We calculated the elastic constant C33, shear modulus and maximum zone-centre phonon frequency without LO shift of 16 crystals that contain lead with GFN1-xTB as implemented in tblite 0.8.0, and the values are collected in the table.

```
crystal     structure  C33 (GPa)  shear modulus (GPa)  max. phonon at Γ, no LO shift (cm⁻¹)
ZnPb6Se7         R-3m       92.3                   15                                   190
Ge7Pb           I-42m       93.7                   29                                   218
Si4Ge5Pb        I-4m2      100.7                   31                                   317
Si6SnPb         P-42m      106.2                   29                                   426
ZnPb3Se4         R-3m      107.2                   18                                   189
Ge7Pb            P3m1      109.3                   23                                   224
Ge11Pb           P3m1      114.2                   25                                   229
Ge15Pb           P3m1      114.7                   27                                   234
Si5Ge2Pb          R3m      116.9                   26                                   443
ZnPb4Se5       I4/mmm      123.7                   30                                   169
Si6GePb          P3m1      125.2                   26                                   446
Si4Ge2PbC3      I-4m2      175.8                   65                                   561
Si2PbN4         I-42d      196.5                   65                                   826
Si5Ge3PbC3       P3m1      219.1                   44                                   761
Si5PbN8           I-4      260.9                   82                                   885
Si4PbC5           I-4      295.1                  118                                   743
```

Of the crystals in the table, Si5PbN8 had the highest maximum zone-centre phonon frequency without LO shift (885 cm⁻¹) and ZnPb4Se5 the lowest maximum zone-centre phonon frequency without LO shift (169 cm⁻¹). A tendency was seen for the maximum zone-centre phonon frequency without LO shift to be higher in crystals with a higher elastic constant C33.

For ZnPb4Se5 and Si4Ge5Pb, the relation was reversed: ZnPb4Se5 had the higher elastic constant C33 (123.7 GPa, compared with 100.7 GPa), yet its maximum zone-centre phonon frequency without LO shift (169 cm⁻¹) was lower than that of Si4Ge5Pb (317 cm⁻¹). Grouping the crystals showed that the 9 that contain silicon had an average maximum zone-centre phonon frequency without LO shift of 601 cm⁻¹, while the remaining ones had an average of 208 cm⁻¹.